With r2SCAN in VASP 6.6.1, the volume per atom and density of states near the Fermi level were calculated for 8 crystals with the Heusler structure that contain silver. The results are listed in the table.

```
crystal  volume per atom (Å³)  DOS within 0.2 eV of the Fermi level (states/eV per atom)
LaMgAg2                 23.57                                                      0.902
LaInAg2                 23.32                                                      0.367
MgInAg2                 18.72                                                      0.195
LiMg2Ag                 18.17                                                      0.319
Li2TlAg                 17.51                                                      0.295
LiCdAg2                 17.45                                                      0.296
MgAlAg2                 16.81                                                      0.194
MnAg2Si                 16.10                                                      0.243
```

Crystals with a larger volume per atom mostly have a higher density of states near the Fermi level as well. This is a tendency, not a strict rule. One exception is MgInAg2 compared with LiCdAg2: MgInAg2 has the larger volume per atom of the two (18.72 Å³ against 17.45 Å³), yet its density of states near the Fermi level is lower (0.195 states/eV per atom against 0.296 states/eV per atom). At the top of the range in volume per atom stands LaMgAg2, with 23.57 Å³. At the bottom stands MnAg2Si, with 16.10 Å³. LaMgAg2 and LaInAg2 have nearly the same volume per atom: 23.57 Å³ and 23.32 Å³. Their density of states near the Fermi level differs clearly, 0.902 states/eV per atom against 0.367 states/eV per atom.